### Summary of surface energy and work function across films that contain magnesium

I've put the surface energy and work function of 13 films that contain magnesium into the table below. The figures come from r2SCAN calculations run in GPAW.

```
crystal            crystal structure    film  surface energy (J/m²)  work function (eV)
MgIr2Si(110)                 Heusler   6.3 Å                  1.507                 4.4
MgZnO2(010)                     Cmmm   3.9 Å                  3.548                 4.9
MgZnCdO3(100)                 P2_1/m   5.5 Å                  1.926                 4.0
MgGaNi2(110)                 Heusler   4.1 Å                  1.154                 3.9
MgAg3(111)                Cu3Au type   7.1 Å                  0.922                 4.3
Mg2Cu(010)                      Fddd   4.5 Å                  1.052                 3.6
Mg2Cu2SnSb(100)               Pmn2_1   6.5 Å                  0.977                 4.2
MgSc2Ga2(100)                 P4/mbm   7.2 Å                  1.552                 3.7
MgAl2AgAu2(11-20)              P-3m1   9.0 Å                  0.972                 4.6
MgAlB4(100)                     Immm   6.1 Å                  2.634                 4.7
MgCdSe2(11-20)                  R-3m   5.9 Å                  0.821                 4.7
YMgTl(10-10)                   P-62m  19.4 Å                  1.269                 3.4
MgGaIn2(110)                   I-4m2   4.4 Å                  0.593                 4.1
```

Of all the crystals here, MgZnO2(010) has the largest work function (4.9 eV) and YMgTl(10-10) the smallest (3.4 eV). There is no obvious link between the surface energy and the work function here.